**Crystals that contain nickel: density and volume per atom**

For 9 crystals that contain nickel, the density and volume per atom were calculated with PBE using VASP. The results are collected in the following table.

```
crystal       structure  density (g/cm³)  volume per atom (Å³)
TiNiSi             Pnma            5.638                  13.2
ScNi5            P6/mmm            7.262                  12.9
NiAs          rock salt            7.459                  14.9
Hf2CoNi2Si4        Imm2            7.648                  15.6
Ni3Sn3Sb             Cm            8.406                  18.5
Ga3Ni9C          P4/mmm            8.468                  11.3
InNi3AgBi         P-6m2           10.151                  16.6
NiRu             P4/mmm           10.714                  12.4
NiRh3        Cu3Au type           11.349                  13.4
```

Comparing the density with the volume per atom across the table reveals no clear pattern. Density is the ratio of the mean atomic mass to the volume per atom. When these are given in u and Å³, the ratio times 1.6605 is the density in g/cm³. With values of 8.406 g/cm³ and 8.468 g/cm³, Ni3Sn3Sb and Ga3Ni9C hardly differ in density. Their volume per atom, however, is 18.5 Å³ and 11.3 Å³ respectively. The largest volume per atom in the table belongs to Ni3Sn3Sb, at 18.5 Å³. The smallest belongs to Ga3Ni9C, at 11.3 Å³.